**Table of mean nearest-neighbour distance, minimum direct gap and electron affinity for films that contain zinc**

The following table contains calculated values: the mean nearest-neighbour distance, minimum direct gap and electron affinity of 17 films that contain zinc, obtained with PBEsol in GPAW.

```
crystal           crystal structure                     film  mean nearest-neighbour distance (Å)  minimum direct gap (eV)  electron affinity (eV)
ZnS(110)                zinc blende                    3.8 Å                               2.2385                    2.823                    3.26
MgZn3S4(11-20)                 P3m1                    7.7 Å                               2.2840                    2.820                    3.42
MgZnSe2(110)                  I-42d                    8.2 Å                               2.4305                    2.331                    3.69
ZnCd2Te3(11-20)                P3m1                    4.5 Å                               2.6474                    2.102                    3.29
MgZnO2(11-20)                     –   8 Å, Zn at the surface                               1.9176                    2.029                    3.60
Zn4Te2SeS(11-20)               P3m1                    8.2 Å                               2.4154                    1.978                    3.50
ZnAlSbTe(11-20)                 R3m                    4.3 Å                               2.5875                    1.899                    3.51
ZnTe(10-10)                wurtzite                    7.4 Å                               2.5569                    1.778                    3.43
ZnP2(001)                         –   14 Å, P at the surface                               2.2248                    1.736                    3.63
Zn3SbP5(001)                      –  14 Å, Sb at the surface                               2.2561                    1.714                    3.22
ZnSnP2(110)                   I-42d                    4.0 Å                               2.3551                    1.462                    4.29
Zn2HgSe3(100)                  Imm2                    8.2 Å                               2.4318                    1.315                    4.27
Ca2ZnN2(110)                 I4/mmm                   10.0 Å                               2.0378                    1.083                    2.64
NaZnAs(100)                  P4/nmm                    4.1 Å                               2.5727                    0.492                    2.78
BaZn2As2(101)                     –  12 Å, As at the surface                               2.6609                    0.383                    4.12
ZnSnN2(11-20)                  P3m1                    6.8 Å                               1.9730                    0.204                    5.09
SrZnTe2(110)                      –   9 Å, Zn at the surface                               2.8933                    0.175                    5.54
```

The minimum direct gap does not follow the mean nearest-neighbour distance in any evident way here. Although the mean nearest-neighbour distance is almost equal for ZnCd2Te3(11-20) (2.6474 Å) and BaZn2As2(101) (2.6609 Å), the minimum direct gap differs markedly, at 2.102 eV against 0.383 eV. The mean nearest-neighbour distance is largest for SrZnTe2(110), at 2.8933 Å, and smallest for MgZnO2(11-20), at 1.9176 Å.